Volume per atom, density and formation energy of crystals of space group Cmmm

The table below lists volume per atom, density and formation energy for 10 crystals of space group Cmmm, calculated with TM in VASP. The mean atomic mass is not a calculated result. It follows directly from the formula.

```
crystal,volume per atom (Å³),density (g/cm³),formation energy (eV/atom),mean atomic mass (u)
Ti4CN,12.668,4.75,-1.06,36.2
YSc2InN4,12.579,5.77,-1.38,43.7
Sr4WMoO8,14.305,6.29,-2.58,54.2
Zn2CdCo6Si3,11.337,8.31,-0.38,56.8
ZrTaCo4Si4,12.771,8.06,-0.76,62.0
LaWO4,14.508,7.38,-2.49,64.5
Zr4CN,16.489,6.56,-1.02,65.2
Sn4TeSe3,27.569,6.32,-0.41,104.9
Hf4CN,15.591,13.14,-1.04,123.3
Hg4TeSe3,24.233,9.99,-0.06,145.9
```

- Broadly, a higher density comes with a higher mean atomic mass in this table, although the pattern is not strict.
- Compare Zn2CdCo6Si3 and Sn4TeSe3: density 8.31 g/cm³ and 6.32 g/cm³, mean atomic mass 56.8 u and 104.9 u. Here the crystal with the higher density has the lower mean atomic mass, against the trend.
- Sn4TeSe3 has the heavier atoms, yet it is less dense than Zn2CdCo6Si3. The volume per atom settles this: 27.569 Å³ for Sn4TeSe3 against 11.337 Å³ for Zn2CdCo6Si3. Because density is mass per atom over volume per atom, the larger volume is the whole reason.
- Comparing ZrTaCo4Si4 with Zr4CN gives one more exception. The mean atomic mass of ZrTaCo4Si4 is lower than that of Zr4CN (62.0 u and 65.2 u), even though ZrTaCo4Si4 has the higher density (8.06 g/cm³ and 6.56 g/cm³).
- Although Zr4CN has heavier atoms than ZrTaCo4Si4, its density is lower. This comes entirely from the volume per atom, which is 16.489 Å³ for Zr4CN and 12.771 Å³ for ZrTaCo4Si4. Density is mean atomic mass divided by that volume, so the extra room more than offsets the extra mass.
- When one element is replaced by the next one down its group, the density goes up every time: Ti4CN 4.75 g/cm³, Zr4CN 6.56 g/cm³, Hf4CN 13.14 g/cm³.